For 8 crystals of space group C2, we calculated volume per atom and band gap with PBE as implemented in VASP, and the results are collected below. PBE usually gives volumes slightly larger than measured, and so densities slightly too low.

```
crystal       volume per atom (Å³)  band gap (eV)
ZrHf7Si8                    17.167          0.000
ScTaAlGaSi2                 16.613          0.000
GeSnPb6C4                   24.329          0.000
TaNb5Al4Mo6                 16.385          0.000
Li6TaNbO16                  11.021          2.331
Li4Cd2SiGeO8                12.472          2.642
ScGaSi2O7                   11.214          3.988
Zr6HfGeO16                  11.403          4.106
```

On the whole, a crystal with a larger volume per atom usually has a smaller band gap. The tendency does not hold for Zr6HfGeO16 compared with Li6TaNbO16. Although the volume per atom of Zr6HfGeO16 is larger, at 11.403 Å³ against 11.021 Å³, its band gap of 4.106 eV is larger than the 2.331 eV of Li6TaNbO16. Although Li6TaNbO16 and ScGaSi2O7 share nearly the same volume per atom, 11.021 Å³ and 11.214 Å³, their band gaps of 2.331 eV and 3.988 eV are clearly different. Of all entries, GeSnPb6C4 has the largest volume per atom, at 24.329 Å³, and Li6TaNbO16 the smallest, at 11.021 Å³. Among the crystals that contain oxygen, 4 in number, the mean volume per atom is 11.527 Å³. For the other crystals it is 18.623 Å³.